## Results for point defects in crystals that contain carbon: density of states near the Fermi level and maximum shift of a host atom

The table lists 9 point defects in crystals that contain carbon with their density of states near the Fermi level and maximum shift of a host atom. All values were calculated with PBE in the unnamed plane-wave code.

| crystal | crystal structure | defect | DOS within 0.4 eV of the Fermi level (states/eV per atom) | max. shift of a host atom (Å) |
|---|---|---|---|---|
| In2CO | R3m | O interstitial, cell of 29 atoms | 0.19 | 0.549 |
| MoSi3C4 | Cm | C-on-Si antisite (site 5 of 6), cell of 32 atoms | 0.23 | 0.276 |
| Zr2CN | P4/mmm | N interstitial, cell of 33 atoms | 0.25 | 0.213 |
| Zr5C2N3 | R-3m | Zr vacancy (site 3 of 3), cell of 39 atoms | 0.22 | 0.117 |
| Nb6AlSiC4 | P-6m2 | Nb vacancy (site 1 of 3), cell of 47 atoms | 0.39 | 0.104 |
| TiAlWC | R3m | C vacancy, cell of 27 atoms | 0.63 | 0.073 |
| Hf4CN2 | I-4m2 | N vacancy (site 1 of 2), cell of 34 atoms | 0.49 | 0.064 |
| Ti3WC2 | Ima2 | Ti-on-W antisite, cell of 24 atoms | 0.66 | 0.049 |
| Hf3NbC4 | R-3m | Nb-on-Hf antisite (site 1 of 2), cell of 32 atoms | 0.24 | 0.033 |

Crystals with a higher density of states near the Fermi level mostly have a smaller maximum shift of a host atom. The C vacancy in TiAlWC and the Nb-on-Hf antisite in Hf3NbC4 go against this. The C vacancy in TiAlWC has a higher density of states near the Fermi level (0.63 states/eV per atom against 0.24 states/eV per atom), yet its maximum shift of a host atom is larger (0.073 Å against 0.033 Å). At the top of the range in maximum shift of a host atom is the O interstitial in In2CO, with 0.549 Å. At the bottom is the Nb-on-Hf antisite in Hf3NbC4, with 0.033 Å.